### Formation energy and minimum direct gap for crystals of space group Pmmm

Calculated values of formation energy and minimum direct gap are reported here for 11 crystals of space group Pmmm. They were obtained with GPAW at the PBEsol level. The mean atomic mass requires no calculation, being determined by the composition of each crystal.

```
crystal        mean atomic mass (u)  formation energy (eV/atom)  minimum direct gap (eV)
ZrHf3O8                       62.89                     −3.4966                     3.60
BaSrZrHfO6                    59.07                     −3.3745                     3.44
BaCaZrHfO6                    54.31                     −3.3066                     3.43
HfTiO4                        48.39                     −3.2427                     1.95
BaMgZrHfO6                    52.73                     −2.9908                     2.08
Mg3HgF8                       35.46                     −2.9323                     3.11
Hf2SiGeO8                     48.81                     −2.6835                     1.63
HfSiGeSnO8                    43.83                     −2.2549                     1.37
ZrGe3O8                       36.43                     −2.1077                     1.07
TiSn3O8                       44.33                     −1.8421                     1.00
Cs2SnPbBr3Cl3                 93.78                     −1.4493                     0.80
```

The minimum direct gap ranges from 0.80 eV for Cs2SnPbBr3Cl3 to 3.60 eV for ZrHf3O8. Crystals with a larger minimum direct gap generally have a lower formation energy, although the trend is not without exceptions. Mg3HgF8 and HfTiO4 provide a counterexample. The minimum direct gap of Mg3HgF8 is larger (3.11 eV against 1.95 eV), but the formation energy of Mg3HgF8 is higher (−2.9323 eV/atom against −3.2427 eV/atom). Of the crystals listed, 3 contain tin. Their minimum direct gap averages 1.06 eV, whereas the remaining crystals average 2.54 eV.